## Data set: band gap, electron affinity and ionisation energy of films that contain tin

Each row of the table corresponds to one of 7 films that contain tin and gives its band gap, electron affinity and ionisation energy. The values were calculated with WC using GPAW. The crystal structures used here had already been relaxed with PBE before these calculations were run.

| crystal | crystal structure | film | band gap (eV) | electron affinity (eV) | ionisation energy (eV) |
|---|---|---|---|---|---|
| SnO2(0001) | P3_221 | 10.6 Å | 1.7 | 5.785 | 7.508 |
| SnSiO4(100) | – | 9 Å, O at the surface | 1.7 | 5.585 | 7.245 |
| SnS2(110) | Fd-3m | 5.3 Å | 1.1 | 4.861 | 5.955 |
| SiSnSeO3(100) | – | 9 Å, Se at the surface | 0.5 | 4.552 | 5.007 |
| GeSn2Te2Se(11-20) | P3m1 | 4.3 Å | 1.0 | 3.748 | 4.743 |
| SnPb2SeS2(11-20) | P3m1 | 4.3 Å | 1.4 | 3.147 | 4.549 |
| GeSnN2(010) | Ima2 | 11.7 Å | 0.6 | 3.890 | 4.517 |

Of all entries, SnO2(0001) has the highest ionisation energy, at 7.508 eV, while GeSnN2(010) has the lowest ionisation energy, at 4.517 eV. The ionisation energies and electron affinities in the table broadly rise together, so that a crystal with a higher ionisation energy usually also has a larger electron affinity. One departure from this trend is GeSn2Te2Se(11-20): its ionisation energy of 4.743 eV is higher than that of GeSnN2(010) (4.517 eV), yet its electron affinity, 3.748 eV, is smaller than the 3.890 eV of GeSnN2(010). For the 3 crystals that contain oxygen, the mean ionisation energy comes to 6.587 eV, against 4.941 eV for the other entries.